Films with (110) faces compared by work function, density of states near the Fermi level and surface energy

The table below lists the work function, density of states near the Fermi level and surface energy of 9 films with (110) faces, calculated with PBE in Quantum ESPRESSO.

```
crystal	crystal structure	film	work function (eV)	DOS within 0.2 eV of the Fermi level (states/eV per atom)	surface energy (J/m²)
TiTaNbC3(110)	I4mm	4.4 Å	3.43	0.407	1.72
Al2NiCu(110)	P4/mmm	10.4 Å	4.67	0.357	1.26
HfTiSi2Ge2(110)	F222	8.7 Å	4.09	0.598	1.83
Fe3C2(110)	I4/mmm	4.0 Å	4.86	0.677	0.77
Ti2Pd(110)	I4/mmm	6.6 Å	4.03	1.767	1.98
TaNbRu2(110)	P4/mmm	4.3 Å	4.34	1.179	2.32
Al2CoCu(110)	Cmme	4.2 Å	4.59	0.770	1.52
WMoN(110)	Imma	4.5 Å	4.18	0.918	2.67
HfCoSi(110)	half-Heusler	4.1 Å	3.49	0.917	1.78
```

The density of states near the Fermi level is highest for Ti2Pd(110), where it reaches 1.767 states/eV per atom, and lowest for Al2NiCu(110), where it comes to 0.357 states/eV per atom. In most cases, a crystal with a higher surface energy also has a higher density of states near the Fermi level, though this should be read as a tendency rather than a strict rule. The tendency does not hold for TiTaNbC3(110) and Fe3C2(110). With a higher surface energy (1.72 J/m² against 0.77 J/m²), TiTaNbC3(110) still has a lower density of states near the Fermi level (0.407 states/eV per atom against 0.677 states/eV per atom).